## Calculated lattice parameter a and shear modulus across crystals with the cubic perovskite structure

UPET was used to compute the lattice parameter a and shear modulus of 13 crystals with the cubic perovskite structure with PET-OMat-S. The table collects the results.

```
crystal   a (Å)  shear modulus (GPa)
CsSrI3   6.4781                    5
CsPbI3   6.3952                    6
RbPbBr3  5.9820                    8
RbSnBr3  5.8765                    8
RbGeBr3  5.5791                   11
CsCuCl3  4.9782                   18
YTiS3    4.6712                   27
YMnS3    4.5916                   26
BaPbO3   4.3518                   62
BaCrO3   3.9825                   64
SrAuH3   3.9654                   23
CaRuO3   3.9153                   48
YCoO3    3.7237                   95
```

Sort the crystals by shear modulus, and the lattice parameter a mostly falls as you go. Not every crystal fits. YTiS3 has a higher shear modulus than SrAuH3, 27 GPa against 23 GPa. Yet its lattice parameter a is larger, 4.6712 Å against 3.9654 Å.